For 12 crystals of space group P-3m1, the table reports the elastic constant C11 and density, computed at the PET-OMAD-S level in UPET.

| crystal | C11 (GPa) | density (g/cm³) |
|---|---|---|
| Hf4Ti2CN5 | 460.0 | 11.37 |
| W5Mo4 | 421.6 | 15.48 |
| Hf2VN3 | 402.6 | 11.95 |
| YGa5N6 | 388.9 | 7.05 |
| AgPt | 310.5 | 16.07 |
| NbSnC2 | 284.3 | 6.79 |
| Ta4V6SiGe | 276.4 | 10.84 |
| ZrCu2Sb2 | 161.6 | 7.60 |
| Nb2BiSbS4 | 139.3 | 6.45 |
| In2PdSi2 | 88.6 | 6.48 |
| ZnGa2Pt | 74.3 | 9.55 |
| Na2InCl3 | 35.4 | 2.99 |

Within the table, the density is highest for AgPt, at 16.07 g/cm³, and lowest for Na2InCl3, at 2.99 g/cm³. Crystals with a higher elastic constant C11 tend to have a higher density as well, although the relation is not strict. The tendency does not hold for Hf4Ti2CN5 and AgPt. Although the elastic constant C11 of Hf4Ti2CN5 is higher (460.0 GPa compared with 310.5 GPa), its density, 11.37 g/cm³, is lower than that of AgPt, 16.07 g/cm³. Another exception is found for YGa5N6 and Ta4V6SiGe. Of the two, YGa5N6 has the higher elastic constant C11, at 388.9 GPa against 276.4 GPa, while its density (7.05 g/cm³) is lower than that of Ta4V6SiGe (10.84 g/cm³).